Here you will find calculated values of the densities of states near the Fermi level for 6 crystals that contain phosphorus. The calculations were done with optB88-vdW in VASP 6.6.1. The calculations use structures that had first been relaxed with r2SCAN. The mean atomic mass needs no calculation. It is given by the formula of each crystal.

\begin{tabular}{lrr}
\hline
crystal & DOS within 0.2 eV of the Fermi level (states/eV per atom) & mean atomic mass (u) \\
\hline
TaNb3As2P2 (Pmm2) & 0.172 & 83.93 \\
Zn3P2 (Pn-3m) & 0.131 & 51.62 \\
CaCuP (P6\_3/mmc) & 0.143 & 44.87 \\
Zn3AsP (Cmme) & 0.199 & 60.41 \\
LaIrP (I4\_1md) & 0.624 & 120.70 \\
TaNb3P4 (R-3m) & 0.760 & 72.95 \\
\hline
\end{tabular}

There is a tendency, with some exceptions, for the mean atomic mass to be higher in crystals where the density of states near the Fermi level is higher. Compare CaCuP with Zn3P2. Although CaCuP has the higher density of states near the Fermi level (0.143 states/eV per atom, against 0.131 states/eV per atom for Zn3P2), its mean atomic mass of 44.87 u is lower than the 51.62 u of Zn3P2. Of all crystals in the table, TaNb3P4 has the highest density of states near the Fermi level (0.760 states/eV per atom) and Zn3P2 the lowest (0.131 states/eV per atom).